**Crystals that contain tellurium: maximum lasting d-shell moment and band gap**

For 9 crystals that contain tellurium I calculated the maximum lasting d-shell moment and band gap with PBEsol+DMFT, running the calculations in w2dynamics 1.1.5 on the bands of Quantum ESPRESSO 7.5. The table lists the results. The geometries were relaxed with PBEsol in a separate step before I ran these calculations. The DMFT results are for the paramagnetic state at 600 K. The mean atomic mass is not a result of the calculations. It follows directly from each formula.

| crystal | max. lasting moment of a d shell (μB) | mean atomic mass (u) | band gap (eV) |
|---|---|---|---|
| MnGaInTe4 (I-4) | 4.8 | 107.13 | 1.2 |
| Mn2GaAgTe4 (I-42m) | 4.3 | 99.73 | 0.6 |
| MnTe (zinc blende) | 4.2 | 91.27 | 0.5 |
| GaFe2AgTe4 (C2) | 2.7 | 99.96 | 0.0 |
| GaFe2AgTe4 (P1) | 2.7 | 99.96 | 0.0 |
| NiTe (NiAs type) | 0.1 | 93.15 | 0.0 |
| FeSbTe (P2_1/c) | 0.1 | 101.73 | 0.3 |
| RhAsTe (P2_13) | 0.0 | 101.81 | 0.7 |
| SrMoTeO6 (P312) | 0.0 | 45.24 | 1.2 |

The band gap and the mean atomic mass do not follow each other in any clear way here. I split the table into the 3 crystals that contain iron and the others. The mean band gap is 0.1 eV for the first group and 0.7 eV for the second.